### Crystals of two elements compared by minimum direct gaps

Here we compare 18 crystals of two elements. We calculate their minimum direct gaps with LDA, using Elk. r2SCAN supplies the relaxed structures on which these calculations rest. We obtain the mean atomic mass from the formula alone, not from the calculations.

| crystal | minimum direct gap (eV) | mean atomic mass (u) |
|---|---|---|
| AlN (wurtzite) | 4.3 | 20.5 |
| CaF2 (fluorite) | 7.2 | 26.0 |
| CrSi2 (P6_222) | 0.5 | 36.1 |
| CaCl2 (Pnnm) | 5.2 | 37.0 |
| Si3Ge (P-4m2) | 0.5 | 39.2 |
| NaBr (rock salt) | 3.8 | 51.4 |
| GeS (wurtzite) | 1.5 | 52.3 |
| SrCl2 (Pnnm) | 5.0 | 52.8 |
| CaSe (rock salt) | 2.8 | 59.5 |
| SrS (rock salt) | 2.8 | 59.8 |
| La2O3 (P-3m1) | 3.8 | 65.2 |
| K2Te (antifluorite) | 2.0 | 68.6 |
| AgCl (rock salt) | 2.8 | 71.7 |
| LaN (wurtzite) | 1.5 | 76.5 |
| SrSe (rock salt) | 2.6 | 83.3 |
| CsCl (rock salt) | 4.5 | 84.2 |
| CsCl (CsCl type) | 4.8 | 84.2 |
| Cs2O (Pnnm) | 1.0 | 93.9 |

With a mean atomic mass of 52.3 u for GeS and 52.8 u for SrCl2, the two are close. Their minimum direct gap is not: 1.5 eV and 5.0 eV. Here the mean atomic mass gives no clear guide to the minimum direct gap. On average, the minimum direct gap is 5.1 eV for the 3 crystals that contain calcium and 2.8 eV for the others.